Table of distance to the site's neighbours, change in volume per atom and substitution energy: point defects in crystals that contain titanium

For 9 point defects in crystals that contain titanium, distance to the site's neighbours, change in volume per atom and substitution energy were calculated with SevenNet-0+D3(BJ) in SevenNet 0.13.0, and the table gives the results.

| crystal | crystal structure | defect | mean distance to neighbours (Å) | change in volume (%) | substitution energy (eV) |
|---|---|---|---|---|---|
| TiGeO4 | Cmmm | Pd-doped, cell of 24 atoms | 2.0022 | 2.28 | 4.9 |
| TiO2 | I4_1/amd | In-doped, +2.4% biaxial strain in the (001) plane, cell of 24 atoms | 2.0346 | 4.47 | 5.2 |
| SrTiO3 | cubic perovskite | F-doped, cell of 40 atoms | 2.0717 | 0.47 | -0.4 |
| HfTi3O8 | P2 | Sn-doped, cell of 24 atoms | 2.0850 | 1.93 | 4.0 |
| Sr2HfTiO6 | I4/m | F-doped, cell of 30 atoms | 2.2022 | 0.92 | 0.2 |
| BaTiO3 | Pmm2 | F-doped, +0.8% biaxial strain in the (100) plane, cell of 40 atoms | 2.2149 | 1.01 | -0.8 |
| TiSn2Se3S3 | P3m1 | Ga-doped, cell of 36 atoms | 2.5511 | -0.62 | 0.0 |
| TiSnS4 | P3m1 | Sb-doped, cell of 24 atoms | 2.5542 | -0.12 | 0.7 |
| ZrTi2Pb3O9 | Pmm2 | Sb-doped, cell of 30 atoms | 2.5685 | -1.71 | 0.4 |

At the ends of the change in volume per atom range stand Sb-doped ZrTi2Pb3O9, with -1.71 %, and In-doped TiO2, with 4.47 %. As a rule, though not in every case, the crystals with a larger distance to the site's neighbours have a smaller change in volume per atom. F-doped BaTiO3 and F-doped SrTiO3 go against this tendency. The distance to the site's neighbours of F-doped BaTiO3 is 2.2149 Å and that of F-doped SrTiO3 is 2.0717 Å, but the change in volume per atom of F-doped BaTiO3, 1.01 %, is larger than that of F-doped SrTiO3, 0.47 %.

The defects are neutral, and their energies are for atoms exchanged with the pure elements.